# Band gap and volume per atom of crystals that contain cadmium

The table lists the band gap and volume per atom of 7 crystals that contain cadmium, calculated with vdW-DF2 in SIESTA. The column for mean atomic mass is derived from the formula rather than from the calculations.

| crystal | mean atomic mass (u) | band gap (eV) | volume per atom (Å³) |
|---|---|---|---|
| Li3Cd (Fm-3m) | 33 | 0.0 | 18.0 |
| Cd2SeS (R3m) | 84 | 0.3 | 29.4 |
| Zn3CdSe2S2 (P3m1) | 66 | 0.4 | 24.7 |
| Ca2ZnCdO4 (P-42m) | 40 | 1.5 | 16.9 |
| RbKCd2F6 (Fm-3m) | 46 | 3.1 | 18.5 |
| CdSnF6 (R-3) | 43 | 3.2 | 15.2 |
| Li2ZnCdF6 (R3) | 31 | 4.0 | 11.7 |

The largest volume per atom in the table belongs to Cd2SeS (29.4 Å³), the smallest to Li2ZnCdF6 (11.7 Å³). As a rule, the crystals with the higher mean atomic mass are also those whose volume per atom is larger. CdSnF6 and Li3Cd go against this tendency. The mean atomic mass of CdSnF6 is higher (43 u against 33 u), while its volume per atom is smaller: 15.2 Å³ against 18.0 Å³. Of the crystals listed, 3 contain fluorine. Their mean volume per atom is 15.1 Å³, while that of the others is 22.2 Å³.